## Crystals of space group P-6m2, calculated mean nearest-neighbour distance and formation energy

The following values of mean nearest-neighbour distance and formation energy were calculated for 10 crystals of space group P-6m2 with PBEsol, using the unnamed code. The mean atomic mass is not a calculated result but follows from the formula.

```
crystal     mean nearest-neighbour distance (Å)  formation energy (eV/atom)  mean atomic mass (u)
LaCeRu2Sn2                                2.870                      -0.387                119.76
InAsS2                                    2.583                       0.030                 63.47
Al2GaInO6                                 1.974                      -2.075                 33.45
K3In3Bi2                                  3.277                      -0.070                109.96
BaPtSb                                    2.935                      -0.928                151.39
AlInSn4N2                                 2.584                       0.254                 80.58
Co2Ni2SiGe                                2.310                      -0.375                 55.99
InPS2                                     2.509                       0.090                 52.48
InSbS2                                    2.691                      -0.058                 75.17
Zr5C2N3                                   2.314                      -1.006                 52.22
```

- The formation energy varies without clear dependence on the mean nearest-neighbour distance in this table.
- Of the crystals listed, AlInSn4N2 has the highest formation energy (0.254 eV/atom) and Al2GaInO6 the lowest formation energy (-2.075 eV/atom).
- Moving down the group in the series InPS2 0.090 eV/atom, InAsS2 0.030 eV/atom, InSbS2 -0.058 eV/atom, the formation energy drops at each step.
- Crystals that contain sulfur, 3 in number, average a formation energy of 0.021 eV/atom. The rest average -0.655 eV/atom.